The net spin moment per atom and density of states near the Fermi level of 13 crystals that contain nickel are tabulated below. I obtained them from calculations with PBE, carried out in SIESTA 5.4.2. The crystal structures were relaxed beforehand with PBEsol. Some of these crystals exist only on paper, and calculations like these do not show which of them can be made.

| crystal | structure | net moment per atom (μB) | DOS within 0.2 eV of the Fermi level (states/eV per atom) |
|---|---|---|---|
| CoNiAs2O6 | P4mm | 0.144 | 0.41 |
| Fe3Ni3Pt2 | Pmmm | 1.414 | 0.65 |
| FeNi3 | Cu3Au type | 1.193 | 0.70 |
| CoNi3Cu2Sn2 | Pm | 0.081 | 0.72 |
| Mn2CoNiGe2 | P-6m2 | 0.966 | 0.74 |
| Ba2NiMoSe6 | Fm-3m | 0.104 | 0.83 |
| Fe3Co2Ni | Cmmm | 2.062 | 0.88 |
| CoNi4Cu5 | P-6m2 | 0.182 | 0.89 |
| Mn2Ni5Pd | Pmmm | 1.204 | 0.96 |
| Co2NiCu3 | P-3m1 | 0.569 | 1.00 |
| FeNi3 | P2/m | 1.140 | 1.06 |
| CoNi2Pt2 | Imm2 | 0.789 | 1.25 |
| MnCoNi5Pt | Pmmm | 1.011 | 1.25 |

Density of states near the Fermi level and net spin moment per atom do not appear to be related in any obvious way here. Averaged over the 3 crystals that contain platinum, the density of states near the Fermi level is 1.05 states/eV per atom, against 0.82 states/eV per atom for the rest.